Calculated density of states near the Fermi level and mean nearest-neighbour distance for films with (010) faces

The table below lists the density of states near the Fermi level and mean nearest-neighbour distance of 14 films with (010) faces, as calculated with PBEsol in VASP.

```
crystal           crystal structure                     film  DOS within 0.2 eV of the Fermi level (states/eV per atom)  mean nearest-neighbour distance (Å)
Fe3Ni2(010)                    Fmmm                    5.6 Å                                                      1.176                               2.3950
Co4SiGe(010)                 P2_1/m                    3.7 Å                                                      1.322                               2.3749
CoNiB2(010)                    Amm2                    4.3 Å                                                      0.638                               1.9192
MoP2(010)                    Cmc2_1                    5.6 Å                                                      0.609                               2.2797
GaInSb2(010)                     Cm                    8.6 Å                                                      0.345                               2.7857
NbWO4(010)                     Cmmm                    7.0 Å                                                      0.480                               1.9485
MgIn2(010)                     C2/m                    4.3 Å                                                      0.693                               3.1023
HfPtSi2(010)                 Pmc2_1                   20.4 Å                                                      0.541                               2.5331
RuWMo(010)                        –   9 Å, Ru at the surface                                                      1.155                               2.5947
Al3NiRu2(010)                  Cmmm                   18.5 Å                                                      0.362                               2.5161
Co3PdPt2O6(010)                C2/m                   12.7 Å                                                      0.383                               1.8944
PtRhO4(010)                    Cmmm                   12.8 Å                                                      0.604                               1.9576
AlNi2Pt2Si3(010)                  –  11 Å, Al at the surface                                                      0.439                               2.3441
PtIrSi2(010)                 P2_1/m                    3.5 Å                                                      0.507                               2.3499
```

Of the crystals listed, MgIn2(010) has the largest mean nearest-neighbour distance, 3.1023 Å, and Co3PdPt2O6(010) the smallest, 1.8944 Å. Knowing the density of states near the Fermi level of a crystal in this table does not allow a reliable estimate of its mean nearest-neighbour distance.